Crystals that contain nickel and their elastic constant C44 and Poisson's ratio

The elastic constant C44 and Poisson's ratio shown here for 8 crystals that contain nickel were obtained by calculation, with PET-OMat-S as the method and UPET as the program.

```
crystal             C44 (GPa)  Poisson's ratio
NiIr3 (P4/mmm)            206           0.2591
MnFe4Co2Ni3 (P4mm)        115           0.2762
HfNiSi4 (R-3m)             76           0.2907
CoNiPd (P3m1)              70           0.3055
Mn2NiPd (P4/mmm)           87           0.3376
TiVMnNi (P4mm)             56           0.3571
NiPd2IrGe2 (P-4m2)         27           0.3829
InNi2Sn (Heusler)          29           0.4000
```

As a rule, though not a strict one, the crystals with a higher Poisson's ratio are those with a lower elastic constant C44. Mn2NiPd does not fit this tendency: its Poisson's ratio is higher than that of HfNiSi4 (0.3376 against 0.2907), yet its elastic constant C44 is higher (87 GPa against 76 GPa).